Table of electron affinity and minimum direct gap for films that contain nitrogen

Here we list 6 films that contain nitrogen together with their electron affinity and minimum direct gap. The values are results of WC calculations that we run in SIESTA. We relax the crystal structures with LDA before these calculations.

```json
[
  {"crystal": "Li2TaNbN4(010)", "crystal structure": "C2/m", "film": "6.1 Å", "electron affinity (eV)": 2.7, "minimum direct gap (eV)": 1.544},
  {"crystal": "ScInN2(010)", "crystal structure": "C2/m", "film": "6.4 Å", "electron affinity (eV)": 3.8, "minimum direct gap (eV)": 0.345},
  {"crystal": "Al2Ga3N5(110)", "crystal structure": "–", "film": "8 Å, Al at the surface", "electron affinity (eV)": 3.6, "minimum direct gap (eV)": 2.083},
  {"crystal": "GaN(110)", "crystal structure": "–", "film": "8 Å, Ga at the surface", "electron affinity (eV)": 4.0, "minimum direct gap (eV)": 1.813},
  {"crystal": "MgGeN2(100)", "crystal structure": "Pna2_1", "film": "5.5 Å", "electron affinity (eV)": 3.1, "minimum direct gap (eV)": 1.679},
  {"crystal": "Ga3B2N5(110)", "crystal structure": "–", "film": "8 Å, B at the surface", "electron affinity (eV)": 4.7, "minimum direct gap (eV)": 1.638}
]
```

In this table, electron affinity and minimum direct gap show no clear relation. Averaging the electron affinity gives 4.1 eV over the 3 crystals that contain gallium and 3.2 eV over the others.